Crystals that contain cadmium: Poisson's ratio, density and formation energy

Using PBE+D4 in CP2K 2026.2, we obtain the Poisson's ratio, density and formation energy of 6 crystals that contain cadmium. The table below lists the results. The formula fixes the mean atomic mass, so this column does not depend on the calculations.

| crystal | structure | mean atomic mass (u) | Poisson's ratio | density (g/cm³) | formation energy (eV/atom) |
|---|---|---|---|---|---|
| CdHgTeS | Pmm2 | 118.2 | 0.392 | 6.5 | -0.320 |
| CdTe | zinc blende | 120.0 | 0.357 | 5.7 | -0.366 |
| CdSe | zinc blende | 95.7 | 0.374 | 5.5 | -0.589 |
| CaCdI4 | P2/m | 110.0 | 0.278 | 4.9 | -1.459 |
| CaCdBr4 | P2/m | 78.7 | 0.285 | 4.3 | -1.701 |
| CaCdCl4 | P2/m | 49.0 | 0.287 | 3.1 | -1.874 |

The Poisson's ratio and the density largely go together: a higher Poisson's ratio usually comes with a higher density. Compared with CaCdI4, CaCdCl4 has a higher Poisson's ratio, 0.287 against 0.278, but a density that is lower, 3.1 g/cm³ against 4.9 g/cm³. The series CaCdCl4 0.287, CaCdBr4 0.285, CaCdI4 0.278 replaces one element by the next one down its group, and the Poisson's ratio decreases at every step.